# Computed Fermi velocity and net spin moment per atom for crystals of space group I4/mmm

For 7 crystals of space group I4/mmm we calculated the Fermi velocity and net spin moment per atom with LDA, using Quantum ESPRESSO. The results are collected in the table below. Structural relaxation was done separately, with PBEsol, ahead of the calculations reported here.

| crystal | mean Fermi velocity (×10⁵ m/s) | net moment per atom (μB) |
|---|---|---|
| Ti2Co | 2.595 | 0.00 |
| AlCo2Pt | 2.481 | 0.67 |
| InCo2Ni | 2.201 | 0.75 |
| Co2NiCu | 2.673 | 0.96 |
| Fe2NiPt | 4.152 | 1.58 |
| FeCo2Ni | 3.089 | 1.58 |
| Fe2PdPt | 4.389 | 1.61 |

The net spin moment per atom spans a range from 0.00 μB for Ti2Co up to 1.61 μB for Fe2PdPt. The table shows a positive tendency between Fermi velocity and net spin moment per atom. A higher Fermi velocity mostly comes with a larger net spin moment per atom.

Ti2Co and InCo2Ni go against this tendency. The Fermi velocity of Ti2Co (2.595 ×10⁵ m/s) is higher than that of InCo2Ni (2.201 ×10⁵ m/s), yet its net spin moment per atom (0.00 μB) is smaller than the net spin moment per atom of InCo2Ni (0.75 μB). Averaged over the 3 crystals that contain iron, the net spin moment per atom is 1.59 μB, compared with 0.59 μB for the remaining crystals.